Calculated maximum zone-centre phonon frequency without LO shift and lattice parameter a of crystals with the zinc-blende structure

For 17 crystals with the zinc-blende structure, the maximum zone-centre phonon frequency without LO shift and lattice parameter a were computed with SevenNet-0, using SevenNet. The results are given in the table.

<table>
<tr><th>crystal</th><th>max. phonon at Γ, no LO shift (cm⁻¹)</th><th>a (Å)</th></tr>
<tr><td>VN</td><td>336.69</td><td>4.4396</td></tr>
<tr><td>GaN</td><td>471.22</td><td>4.5457</td></tr>
<tr><td>TiN</td><td>415.36</td><td>4.6059</td></tr>
<tr><td>TaN</td><td>201.36</td><td>4.7622</td></tr>
<tr><td>NbN</td><td>215.83</td><td>4.7907</td></tr>
<tr><td>HfN</td><td>308.77</td><td>4.9089</td></tr>
<tr><td>ZrN</td><td>278.37</td><td>4.9907</td></tr>
<tr><td>InN</td><td>405.95</td><td>5.0587</td></tr>
<tr><td>ZnS</td><td>233.29</td><td>5.4510</td></tr>
<tr><td>AlAs</td><td>289.45</td><td>5.7284</td></tr>
<tr><td>GaAs</td><td>217.25</td><td>5.7513</td></tr>
<tr><td>TaGe</td><td>264.20</td><td>5.8024</td></tr>
<tr><td>TiGe</td><td>260.35</td><td>5.8328</td></tr>
<tr><td>ZnTe</td><td>155.68</td><td>6.1843</td></tr>
<tr><td>InAs</td><td>187.83</td><td>6.1908</td></tr>
<tr><td>GeSn</td><td>185.53</td><td>6.2146</td></tr>
<tr><td>InSb</td><td>153.19</td><td>6.6350</td></tr>
</table>

The lattice parameter a ranges from 4.4396 Å for VN to 6.6350 Å for InSb. The lattice parameter a and the maximum zone-centre phonon frequency without LO shift tend to move in opposite directions here: a larger lattice parameter a usually comes with a lower maximum zone-centre phonon frequency without LO shift. AlAs and TaN go against this trend. AlAs has the larger lattice parameter a of the two (5.7284 Å against 4.7622 Å), yet its maximum zone-centre phonon frequency without LO shift (289.45 cm⁻¹) is higher than that of TaN (201.36 cm⁻¹). TaGe is a further exception. Its lattice parameter a is larger than that of NbN (5.8024 Å against 4.7907 Å), yet its maximum zone-centre phonon frequency without LO shift is higher than that of NbN (264.20 cm⁻¹ against 215.83 cm⁻¹). Although the lattice parameter a of ZrN (4.9907 Å) is close to that of InN (5.0587 Å), their maximum zone-centre phonon frequencies without LO shift differ clearly, at 278.37 cm⁻¹ and 405.95 cm⁻¹.